Values of energy above the bulk, band gap and electron affinity for 11 sheets that contain tin. They were calculated in VASP with r2SCAN+rVV10.

```
crystal,form,energy above the bulk (J/m²),band gap (eV),electron affinity (eV)
GeSnS3,2 layers,0.338,1.88,3.81
SnS2,4 layers,0.276,1.86,5.19
GeSnSeS,single layer,0.447,1.17,3.77
SnSe2,single layer,0.269,1.10,5.24
SnSe,3 layers,0.499,1.05,3.59
SnTe,single layer,0.455,0.93,3.29
GeSnBi4Te8,2 layers,0.300,0.81,4.27
GeSn2Se6,2 layers,0.282,0.68,5.49
ZrSnS4,2 layers,0.287,0.56,6.36
Zr2HfSnSe8,2 layers,0.291,0.43,5.66
Sn3Se3S,2 layers,0.511,0.30,4.64
```

- Energy above the bulk and electron affinity tend to move in opposite directions. Where the energy above the bulk is higher, the electron affinity is mostly smaller.
- Compare ZrSnS4 with SnSe2. ZrSnS4 has the higher energy above the bulk (0.287 J/m² against 0.269 J/m²), but its electron affinity is larger (6.36 eV against 5.24 eV).
- The largest electron affinity is that of ZrSnS4, at 6.36 eV. The smallest electron affinity is that of SnTe, at 3.29 eV.